## Calculated change in volume per atom and distance to the site's neighbours for point defects in crystals that contain sodium

UPET 0.3.1 calculations with PET-MAD-S 1.6 gave the change in volume per atom and distance to the site's neighbours of the 17 point defects in crystals that contain sodium set out in the table.

```
crystal      crystal structure                      defect  change in volume (%)  mean distance to neighbours (Å)
NaBi2              cubic Laves                     6.25% K                 0.532                             4.05
NaGa4                   I4/mmm   W-doped, cell of 25 atoms                 2.666                             3.38
NaScBi2Sb2                Amm2                      25% Pb                -0.935                             3.28
NaCuAs                P6_3/mmc  Ti-doped, cell of 24 atoms                -8.078                             2.91
Na2LiCuSe2               P-6m2  Br-doped, cell of 54 atoms                 1.266                             2.80
NaLi3S2                  Fd-3m  Zn-doped, cell of 24 atoms                 2.119                             2.67
NaNbO3                     R3c  Cd-doped, cell of 40 atoms                -0.243                             2.41
Na3InO2                   Pmmm  Pb-doped, cell of 24 atoms                 1.308                             2.41
NaGe3P3                 Pmc2_1  Si-doped, cell of 28 atoms                -1.324                             2.40
NaPt3B                  P6/mmm                    16.7% Se                 4.720                             2.36
NaNO3                     R-3c  Li-doped, cell of 40 atoms                -2.792                             2.21
NaCNO                      R3m  Mg-doped, cell of 32 atoms                -2.684                             2.16
NaTiO2                    R-3m                    14.3% Hf                 2.785                             2.10
NaLiAl2O4                   Pc  Mg-doped, cell of 32 atoms                 0.436                             2.05
NaAlO2                    R-3m  Ga-doped, cell of 64 atoms                 0.658                             1.99
NaLiTa2O6                   R3  Ti-doped, cell of 40 atoms                 0.285                             1.99
KNaLi6Pb2O8                 P1  Mg-doped, cell of 36 atoms                 2.418                             1.95
```

Distance to the site's neighbours runs from 1.95 Å for Mg-doped KNaLi6Pb2O8 up to 4.05 Å for NaBi2 with 6.25% K. No obvious pattern links the change in volume per atom of these crystals to their distance to the site's neighbours. The 9 crystals that contain oxygen have a mean distance to the site's neighbours of 2.14 Å, against 2.98 Å for the others.